# Crystals that contain antimony: maximum zone-centre phonon frequency without LO shift and volume per atom

This table collects calculated maximum zone-centre phonon frequency without LO shift and volume per atom for 21 crystals that contain antimony, obtained with PBE+D4 in CP2K. These calculations do not show whether all of these crystals can be made, and some of them exist only on paper.

```
crystal             max. phonon at Γ, no LO shift (cm⁻¹)  volume per atom (Å³)
InSb (zinc blende)                                 175.3                  35.3
SrCaSbI (P4/mmm)                                   169.5                  35.0
Bi2Sb2Te3Se3 (Pm)                                  178.5                  30.3
Sb2Te2Se (R-3m)                                    180.7                  30.2
Al4BiSb3 (P-4m2)                                   335.4                  30.0
AlIn2Sb2P (P3m1)                                   413.6                  29.9
Ga4BiSb3 (P-4m2)                                   250.9                  29.8
GaAlSb2 (P-4m2)                                    327.6                  29.1
GaIn2SbAs2 (I-4m2)                                 236.8                  28.8
In4SbAsP2 (P-4m2)                                  305.1                  28.8
In3SbP2 (P3m1)                                     312.3                  28.8
In3SbP2 (I-4m2)                                    301.7                  28.7
AlGaSbAs (R3m)                                     362.8                  26.1
AlIn2Sb2N (P3m1)                                   664.0                  26.0
Al2SbAs (P3m1)                                     360.2                  26.0
InSbSe3 (R3m)                                      207.3                  25.9
Ca4Sb2O (I4/mmm)                                   337.9                  25.5
AlGa2SbAs2 (I-4m2)                                 361.5                  24.8
Al2SbP (P3m1)                                      421.3                  24.4
Al3SbAsP (Cm)                                      422.1                  23.8
AlBSbAs (P3m1)                                     587.8                  20.6
```

As a tendency, the maximum zone-centre phonon frequency without LO shift decreases as the volume per atom increases, so crystals with a larger volume per atom mostly show a lower maximum zone-centre phonon frequency without LO shift. The tendency does not hold for AlIn2Sb2P and InSbSe3. Although the volume per atom of AlIn2Sb2P is larger (29.9 Å³ against 25.9 Å³), its maximum zone-centre phonon frequency without LO shift is higher (413.6 cm⁻¹ against 207.3 cm⁻¹). The tendency also fails for Al4BiSb3 and GaIn2SbAs2. Although Al4BiSb3 has the larger volume per atom, 30.0 Å³ against 28.8 Å³ for GaIn2SbAs2, its maximum zone-centre phonon frequency without LO shift of 335.4 cm⁻¹ is higher than that of GaIn2SbAs2, which is 236.8 cm⁻¹. Grouping the crystals shows that the 10 which contain aluminium reach a mean maximum zone-centre phonon frequency without LO shift of 425.6 cm⁻¹, against 241.5 cm⁻¹ for the others.